The table below collects the Young's modulus, minimum optical phonon frequency, maximum zone-centre phonon frequency without LO shift and Debye temperature for 10 crystals of two elements. Every value comes from a SevenNet-0 calculation carried out in SevenNet.

| crystal | structure | Young's modulus (GPa) | min. optical phonon at Γ (cm⁻¹) | max. phonon at Γ, no LO shift (cm⁻¹) | elastic Debye temperature (K) |
|---|---|---|---|---|---|
| Al2Fe5 | R-3m | 140.5 | 134 | 373 | 412.5 |
| Si5Ge3 | P-43m | 93.5 | 118 | 368 | 385.5 |
| TaAl12 | Im-3 | 67.4 | 112 | 296 | 332.3 |
| Ni2W | Cmcm | 165.4 | 102 | 221 | 305.7 |
| Ni3Ir | Pmm2 | 192.8 | 94 | 264 | 344.1 |
| ThNi2 | cubic Laves | 30.7 | 73 | 203 | 126.0 |
| Ta6Nb | R-3 | 31.6 | 57 | 129 | 108.1 |
| CoPt7 | Fm-3m | 138.3 | 42 | 140 | 216.8 |
| Sr3Bi4 | Fdd2 | 18.7 | 18 | 88 | 99.1 |
| KSn2 | cubic Laves | 29.3 | -55 | 94 | 159.7 |

The Debye temperature is highest for Al2Fe5, with 412.5 K, and lowest for Sr3Bi4, with 99.1 K. Across the table, crystals with a higher Debye temperature tend to have a higher maximum zone-centre phonon frequency without LO shift as well, although the trend is not strict. One departure from this trend is Ni3Ir: its Debye temperature of 344.1 K is higher than that of TaAl12 (332.3 K), yet its maximum zone-centre phonon frequency without LO shift, 264 cm⁻¹, is lower than the 296 cm⁻¹ of TaAl12.

Wherever a phonon table contains a negative frequency, that value denotes an imaginary mode, and the structure in question is therefore not stable as given.